# Table of calculated density of states near the Fermi level and work function for films with (10-10) faces

The following table contains 6 films with (10-10) faces. For each, the density of states near the Fermi level and work function were computed with rev-vdW-DF2 in CP2K 2026.2. All calculations were performed on structures that had been relaxed beforehand with r2SCAN.

```
crystal         crystal structure    film  DOS within 0.2 eV of the Fermi level (states/eV per atom)  work function (eV)
Ta5NbN6(10-10)              P-62m  13.5 Å                                                       0.30                 4.9
HfN(10-10)              NiAs type   8.1 Å                                                       0.35                 3.8
ScAgGe(10-10)               P-62m   9.8 Å                                                       0.58                 4.5
BaAu5(10-10)               P6/mmm   8.0 Å                                                       0.65                 4.7
Hf(10-10)                     hcp  16.4 Å                                                       1.08                 4.1
CoS(10-10)              NiAs type   5.7 Å                                                       1.08                 5.3
```

The work function and the density of states near the Fermi level do not appear to be related in any systematic way here.